# Crystals of space group C2 compared by volume per atom and transverse speed of sound

For 7 crystals of space group C2, we calculated volume per atom and transverse speed of sound with PBEsol, using VASP 6.6.1. The results are given in the following table.

| crystal | volume per atom (Å³) | transverse speed of sound (km/s) |
|---|---|---|
| AlIn3Sb2As2 | 29.8 | 2.174 |
| Zn2Cd2Te3Se | 29.4 | 1.812 |
| Cd2Si2Sb3As | 28.2 | 2.190 |
| TeSe5 | 25.4 | 1.857 |
| MgZn2Cd3S6 | 22.4 | 2.254 |
| MgZn3Si4O12 | 11.0 | 3.736 |
| TaNb3N4 | 10.6 | 5.038 |

When the crystals are compared pairwise, the one with the higher transverse speed of sound mostly has the smaller volume per atom. An exception is found in AlIn3Sb2As2 and Zn2Cd2Te3Se. The transverse speed of sound is 2.174 km/s for AlIn3Sb2As2 and 1.812 km/s for Zn2Cd2Te3Se, so AlIn3Sb2As2 has the higher transverse speed of sound, while its volume per atom, 29.8 Å³, is larger than that of Zn2Cd2Te3Se, 29.4 Å³. Among these crystals, AlIn3Sb2As2 has the largest volume per atom (29.8 Å³), while TaNb3N4 has the smallest (10.6 Å³).